### Crystals that contain oxygen: calculated maximum atomic spin moment and band gap

Using revTPSS within VASP 6.6.1, we calculated the maximum atomic spin moment and band gap of 21 crystals that contain oxygen. The results are collected in the table. The geometries used here were obtained from an earlier relaxation with r2SCAN. Unlike the other columns, the mean atomic mass is determined by the formula alone and not by the calculations.

```json
[
  {"crystal": "MnH4BrClO2 (Cm)", "max. spin moment of an atom (μB)": 4.458, "mean atomic mass (u)": 22.9, "band gap (eV)": 2.18},
  {"crystal": "VO2 (Fd-3m)", "max. spin moment of an atom (μB)": 0.848, "mean atomic mass (u)": 27.6, "band gap (eV)": 0.00},
  {"crystal": "VFeO4 (Cmcm)", "max. spin moment of an atom (μB)": 4.013, "mean atomic mass (u)": 28.5, "band gap (eV)": 0.16},
  {"crystal": "MnO2 (Fd-3m)", "max. spin moment of an atom (μB)": 2.844, "mean atomic mass (u)": 29.0, "band gap (eV)": 0.78},
  {"crystal": "TiMnO3 (R-3)", "max. spin moment of an atom (μB)": 4.379, "mean atomic mass (u)": 30.2, "band gap (eV)": 1.59},
  {"crystal": "TiNbSiGeO8 (I-4m2)", "max. spin moment of an atom (μB)": 0.701, "mean atomic mass (u)": 30.8, "band gap (eV)": 0.00},
  {"crystal": "MnSeO4 (Cmcm)", "max. spin moment of an atom (μB)": 4.463, "mean atomic mass (u)": 33.0, "band gap (eV)": 0.63},
  {"crystal": "NbCrO4 (I-4m2)", "max. spin moment of an atom (μB)": 2.784, "mean atomic mass (u)": 34.8, "band gap (eV)": 0.00},
  {"crystal": "YCrO3 (Pnma)", "max. spin moment of an atom (μB)": 2.764, "mean atomic mass (u)": 37.8, "band gap (eV)": 1.51},
  {"crystal": "TiCo2SnO6 (R3)", "max. spin moment of an atom (μB)": 2.600, "mean atomic mass (u)": 38.0, "band gap (eV)": 0.86},
  {"crystal": "CaRhO3 (Cmcm)", "max. spin moment of an atom (μB)": 0.580, "mean atomic mass (u)": 38.2, "band gap (eV)": 0.00},
  {"crystal": "HfV3O8 (C2/m)", "max. spin moment of an atom (μB)": 1.068, "mean atomic mass (u)": 38.3, "band gap (eV)": 0.00},
  {"crystal": "FeSbO2F2 (C2/c)", "max. spin moment of an atom (μB)": 4.024, "mean atomic mass (u)": 41.3, "band gap (eV)": 0.84},
  {"crystal": "VCdO3 (Cmcm)", "max. spin moment of an atom (μB)": 0.972, "mean atomic mass (u)": 42.3, "band gap (eV)": 0.67},
  {"crystal": "BaSrCo2O6 (P-6m2)", "max. spin moment of an atom (μB)": 0.771, "mean atomic mass (u)": 43.9, "band gap (eV)": 0.00},
  {"crystal": "NiSb2O6 (P-31m)", "max. spin moment of an atom (μB)": 1.677, "mean atomic mass (u)": 44.2, "band gap (eV)": 1.31},
  {"crystal": "AlFe2BiO6 (R3)", "max. spin moment of an atom (μB)": 3.779, "mean atomic mass (u)": 44.4, "band gap (eV)": 0.74},
  {"crystal": "LaTiO3 (P3m1)", "max. spin moment of an atom (μB)": 0.864, "mean atomic mass (u)": 47.0, "band gap (eV)": 0.00},
  {"crystal": "Ca2PtRhO6 (C2/m)", "max. spin moment of an atom (μB)": 0.556, "mean atomic mass (u)": 47.4, "band gap (eV)": 0.00},
  {"crystal": "HfTi2TaO8 (Pmmm)", "max. spin moment of an atom (μB)": 0.455, "mean atomic mass (u)": 48.6, "band gap (eV)": 0.00},
  {"crystal": "Ba2NbFeO6 (Fm-3m)", "max. spin moment of an atom (μB)": 4.013, "mean atomic mass (u)": 51.9, "band gap (eV)": 0.34}
]
```

With some exceptions, the crystals with a larger maximum atomic spin moment also show a larger band gap. This tendency is not without exceptions. Although MnSeO4 has the larger maximum atomic spin moment (4.463 μB against 2.764 μB for YCrO3), its band gap of 0.63 eV is smaller than that of YCrO3, 1.51 eV.

Similarly, VFeO4 and NiSb2O6 depart from the trend: although the maximum atomic spin moment of VFeO4 is larger (4.013 μB compared with 1.677 μB), its band gap is smaller (0.16 eV versus 1.31 eV). NbCrO4 and YCrO3 are almost identical in maximum atomic spin moment, with 2.784 μB and 2.764 μB, but differ markedly in band gap: 0.00 eV against 1.51 eV.